Fermi velocity and formation energy across crystals that contain magnesium

For 7 crystals that contain magnesium, Fermi velocity and formation energy were calculated with LAK, using VASP. The results are tabulated below.

<table>
<tr><th>crystal</th><th>mean Fermi velocity (×10⁵ m/s)</th><th>formation energy (eV/atom)</th></tr>
<tr><td>MgAu2 (I4/mmm)</td><td>11.50</td><td>-0.4175</td></tr>
<tr><td>SrMg2Pb (P4/mmm)</td><td>6.83</td><td>-0.0510</td></tr>
<tr><td>MgB2 (P6/mmm)</td><td>8.82</td><td>-0.1446</td></tr>
<tr><td>MgAuN (half-Heusler)</td><td>2.91</td><td>0.4066</td></tr>
<tr><td>BaMg2Pb (P4/mmm)</td><td>5.64</td><td>-0.0462</td></tr>
<tr><td>LiMgH2 (P4/mmm)</td><td>6.74</td><td>-0.0180</td></tr>
<tr><td>Mg3Pd (Cu3Au type)</td><td>10.48</td><td>-0.3247</td></tr>
</table>

The table shows formation energy falling as Fermi velocity rises. Crystals with a higher Fermi velocity mostly have a lower formation energy. LiMgH2 and BaMg2Pb go against this tendency. LiMgH2 has the higher Fermi velocity (6.74 ×10⁵ m/s against 5.64 ×10⁵ m/s), yet its formation energy is higher: -0.0180 eV/atom against -0.0462 eV/atom.